# Calculated work function, density of states near the Fermi level and mean nearest-neighbour distance for films with (11-20) faces

Let us work through a set of 9 films with (11-20) faces. Their work function, density of states near the Fermi level and mean nearest-neighbour distance were calculated with VASP at the LDA level and are listed below.

| crystal | crystal structure | film | work function (eV) | DOS within 0.2 eV of the Fermi level (states/eV per atom) | mean nearest-neighbour distance (Å) |
|---|---|---|---|---|---|
| NaSmS2(11-20) | R-3m | 4.0 Å | 4.620 | 2.6 | 2.613 |
| Li3Sc2(11-20) | – | 8 Å, Sc at the surface | 3.241 | 2.1 | 2.958 |
| LaY(11-20) | WC type | 10.7 Å | 3.059 | 1.6 | 3.404 |
| MoP(11-20) | WC type | 9.6 Å | 4.783 | 0.9 | 2.398 |
| LuCoTeSe(11-20) | P3m1 | 5.6 Å | 4.054 | 0.9 | 2.443 |
| TiS(11-20) | WC type | 11.2 Å | 3.852 | 0.9 | 2.405 |
| Li(11-20) | – | 8 Å, Li at the surface | 3.019 | 0.6 | 2.944 |
| NbAlN2(11-20) | R-3m | 4.3 Å | 4.152 | 0.3 | 2.028 |
| MgB2(11-20) | P6/mmm | 6.1 Å | 4.589 | 0.3 | 1.880 |

In most rows, the density of states near the Fermi level is higher when the mean nearest-neighbour distance is larger. This is a tendency rather than a strict rule. An exception appears with LaY(11-20) and NaSmS2(11-20). Although LaY(11-20) has the larger mean nearest-neighbour distance (3.404 Å against 2.613 Å), its density of states near the Fermi level of 1.6 states/eV per atom is lower than the 2.6 states/eV per atom of NaSmS2(11-20). The mean nearest-neighbour distance alone does not settle the density of states near the Fermi level. For Li3Sc2(11-20) and Li(11-20), the mean nearest-neighbour distance is 2.958 Å and 2.944 Å, nearly equal, but the density of states near the Fermi level is 2.1 states/eV per atom and 0.6 states/eV per atom.